Crystals that contain germanium: effective hole mass, band gap and density

The values of effective hole mass, band gap and density in this table are calculated, not measured. They come from PBEsol runs in the unnamed code for 8 crystals that contain germanium. The column of mean atomic mass comes from the formula, not from the calculations. The calculations say nothing about whether these crystals can be made. Some have only been computed.

```json
[
  {"crystal": "Mg2Ge2Sb3P", "structure": "C2", "mean atomic mass (u)": 74, "hole mass (mₑ)": 0.1, "band gap (eV)": 0.5, "density (g/cm³)": 4.305},
  {"crystal": "Si5Ge3", "structure": "Cm", "mean atomic mass (u)": 45, "hole mass (mₑ)": 0.1, "band gap (eV)": 0.4, "density (g/cm³)": 3.546},
  {"crystal": "Si4GeC5", "structure": "I-4", "mean atomic mass (u)": 25, "hole mass (mₑ)": 0.5, "band gap (eV)": 1.4, "density (g/cm³)": 3.827},
  {"crystal": "Si4GeC5", "structure": "R3m", "mean atomic mass (u)": 25, "hole mass (mₑ)": 0.5, "band gap (eV)": 1.1, "density (g/cm³)": 3.823},
  {"crystal": "Cs4GeSnICl11", "structure": "Cm", "mean atomic mass (u)": 69, "hole mass (mₑ)": 1.3, "band gap (eV)": 1.6, "density (g/cm³)": 3.618},
  {"crystal": "SiGe2SnO8", "structure": "P-1", "mean atomic mass (u)": 35, "hole mass (mₑ)": 1.3, "band gap (eV)": 1.8, "density (g/cm³)": 6.022},
  {"crystal": "Hf2SiGeO8", "structure": "Cmmm", "mean atomic mass (u)": 49, "hole mass (mₑ)": 1.7, "band gap (eV)": 1.6, "density (g/cm³)": 7.677},
  {"crystal": "Hf2SiGeO8", "structure": "Cmm2", "mean atomic mass (u)": 49, "hole mass (mₑ)": 2.1, "band gap (eV)": 2.7, "density (g/cm³)": 7.726}
]
```

A larger band gap usually goes with a larger effective hole mass here. This is a tendency, not a strict rule. SiGe2SnO8 and Hf2SiGeO8 (Cmmm) do not fit the tendency. The band gap is 1.8 eV for SiGe2SnO8 and 1.6 eV for Hf2SiGeO8 (Cmmm). The effective hole mass is 1.3 mₑ for SiGe2SnO8 and 1.7 mₑ for Hf2SiGeO8 (Cmmm), so the effective hole mass of SiGe2SnO8 is smaller. Averaged over the 3 crystals that contain oxygen, the band gap is 2.0 eV. Averaged over all others, it is 1.0 eV. The band gap is largest for Hf2SiGeO8 (Cmm2), with 2.7 eV. It is smallest for Si5Ge3, with 0.4 eV.